For 13 crystals of space group C2, the band gaps were calculated with LDA, using ABINIT. The values are collected below. These values rest on structures relaxed earlier with PBEsol. Mean atomic masses are given for comparison. They follow from the formula and are not an output of the calculations.

```json
[
  {"crystal": "Si2CO6", "band gap (eV)": 6.190, "mean atomic mass (u)": 18.2},
  {"crystal": "Si3CO8", "band gap (eV)": 5.776, "mean atomic mass (u)": 18.7},
  {"crystal": "TiSi2O6", "band gap (eV)": 4.306, "mean atomic mass (u)": 22.2},
  {"crystal": "Li6HS2I", "band gap (eV)": 2.852, "mean atomic mass (u)": 23.4},
  {"crystal": "Si2GeO6", "band gap (eV)": 4.654, "mean atomic mass (u)": 25.0},
  {"crystal": "ScInSi2O7", "band gap (eV)": 3.535, "mean atomic mass (u)": 29.8},
  {"crystal": "Si2SnO6", "band gap (eV)": 3.235, "mean atomic mass (u)": 30.1},
  {"crystal": "ZrSi3Ge2N8", "band gap (eV)": 1.853, "mean atomic mass (u)": 30.9},
  {"crystal": "BaSrC4S4N4", "band gap (eV)": 3.586, "mean atomic mass (u)": 32.7},
  {"crystal": "Si3Ge2SnN8", "band gap (eV)": 2.339, "mean atomic mass (u)": 32.9},
  {"crystal": "WSi3O8", "band gap (eV)": 1.119, "mean atomic mass (u)": 33.0},
  {"crystal": "HfSi3Ge2N8", "band gap (eV)": 1.964, "mean atomic mass (u)": 37.1},
  {"crystal": "Li2TaNbO6", "band gap (eV)": 3.739, "mean atomic mass (u)": 38.4}
]
```

On the whole, the band gap falls as the mean atomic mass rises: where the mean atomic mass is higher, the band gap tends to be smaller. One case against the tendency: Li2TaNbO6 has a mean atomic mass of 38.4 u and ZrSi3Ge2N8 one of 30.9 u, but the band gap of Li2TaNbO6 (3.739 eV) is larger than that of ZrSi3Ge2N8 (1.853 eV). Taking only the 3 crystals that contain carbon, the mean band gap comes to 5.184 eV, against 2.960 eV for the remaining ones. For BaSrC4S4N4 the mean atomic mass is 32.7 u and the band gap 3.586 eV. For WSi3O8 the mean atomic mass is about the same, 33.0 u, but the band gap is 1.119 eV. No crystal here has a band gap above that of Si2CO6, which is 6.190 eV, and none has one below that of WSi3O8, which is 1.119 eV.